# Calculated work function and surface energy for films with (111) faces

We calculated the work function and surface energy of 8 films with (111) faces with PBEsol. The runs were done in ABINIT. The table below collects the results.

```
crystal     crystal structure    film  work function (eV)  surface energy (J/m²)
Rh(111)                   fcc  10.9 Å                 5.3                   2.44
Au(111)                   fcc   9.5 Å                 5.3                   1.03
LiAu3(111)         Cu3Au type   6.9 Å                 4.8                   0.97
Ta3Cu(111)         Cu3Au type   7.0 Å                 4.7                   2.53
W(111)                    bcc   6.4 Å                 4.2                   4.05
Al(111)                   fcc  11.7 Å                 4.2                   1.00
Al2Pt(111)       antifluorite   6.8 Å                 4.1                   1.35
Sc3Al(111)         Cu3Au type  10.1 Å                 3.8                   1.40
```

For the 3 crystals that contain aluminium, the work function averages 4.0 eV. For the others, it averages 4.9 eV. The work function and the surface energy show no clear relation in this table.